The density of states near the Fermi level and work function of 11 films that contain silicon were calculated with PW91 by means of SIESTA 5.4.2. The values are reported in the table below. The structures used here had previously been relaxed with PBEsol.

| crystal | crystal structure | film | DOS within 0.2 eV of the Fermi level (states/eV per atom) | work function (eV) |
|---|---|---|---|---|
| TiSi(100) | Pnma | 12.9 Å | 0.505 | 2.7 |
| ScCuSi(10-10) | P-62m | 5.5 Å | 0.464 | 2.9 |
| ZrWSi(010) | Ima2 | 12.5 Å | 0.777 | 3.1 |
| PdPtSiGe(010) | Pmc2_1 | 18.3 Å | 0.336 | 4.2 |
| TaSi2(0001) | P6_422 | 4.4 Å | 0.596 | 4.2 |
| Si3C(100) | Pmn2_1 | 5.0 Å | 0.179 | 4.4 |
| NiPtSiGe(100) | Pmn2_1 | 5.3 Å | 0.444 | 4.5 |
| HfCo2Si2(100) | I4/mmm | 3.7 Å | 0.872 | 4.5 |
| CoNiSi2(001) | P2_1 | 8.8 Å | 0.484 | 4.6 |
| NbIrSi(100) | Pnma | 9.6 Å | 0.499 | 4.6 |
| CoPtSiGe(100) | Pmn2_1 | 3.5 Å | 0.624 | 4.7 |

Of all entries, the density of states near the Fermi level of HfCo2Si2(100) is the highest, with 0.872 states/eV per atom. The density of states near the Fermi level of Si3C(100) is the lowest, with 0.179 states/eV per atom. For these crystals, knowledge of the work function gives no clear indication of the density of states near the Fermi level. When the 3 crystals that contain cobalt are taken separately, their densities of states near the Fermi level average 0.660 states/eV per atom. The other crystals average 0.475 states/eV per atom.